The table below lists maximum atomic spin moment and band gap for 7 crystals that contain manganese. All values were calculated at the BLYP+U level with VASP 6.6.1. The calculations were performed on structures previously relaxed with PBEsol.

```
crystal,structure,max. spin moment of an atom (μB),band gap (eV)
MnS,Cmc2_1,4.420,2.839
VMnCuO4,Cmcm,4.524,1.416
MnBiS2Cl,C2/m,4.594,1.520
MnSe,Cmc2_1,4.472,2.744
MnTe,Cmc2_1,4.470,2.195
MnO,Cmc2_1,4.500,1.385
Li2Mn3CoO8,R3m,2.972,1.069
```

In these data the band gap is not a useful indicator of the maximum atomic spin moment. For the 3 crystals in the table that contain oxygen, the band gap averages 1.290 eV. The remaining crystals average 2.325 eV.